Estimated Vickers hardness and formation energy of crystals that contain antimony

For 12 crystals that contain antimony, estimated Vickers hardness and formation energy were calculated with PET-OMat-S using UPET. The results are listed below.

| crystal | estimated Vickers hardness (GPa) | formation energy (eV/atom) |
|---|---|---|
| B3SbAsP (Cm) | 16.1 | 0.0441 |
| AlB2Sb2P (I-4m2) | 6.1 | 0.2797 |
| Al5Sb3AsP (Cm) | 5.0 | -0.2782 |
| Ga6Sb3AsP2 (P31m) | 4.7 | -0.1985 |
| Al2GaSb2As (Imm2) | 4.7 | -0.2164 |
| Al2Ga6In4Sb9As3 (Cm) | 3.8 | -0.1637 |
| AlGa2InSb4 (P-4m2) | 3.6 | -0.1238 |
| GaIn2Sb2As (Imm2) | 3.4 | -0.1416 |
| AlBSbP (Pmm2) | 3.4 | 0.0934 |
| GaIn3Sb2As2 (Pmm2) | 3.3 | -0.1587 |
| InAlSb2 (R3m) | 3.3 | -0.1113 |
| In5Sb4P (R3m) | 2.8 | -0.1033 |

Knowing estimated Vickers hardness gives no clear indication of formation energy for these crystals. Mean formation energy is 0.1391 eV/atom for the 3 crystals that contain boron and -0.1662 eV/atom for the rest. Values of formation energy range from -0.2782 eV/atom for Al5Sb3AsP to 0.2797 eV/atom for AlB2Sb2P.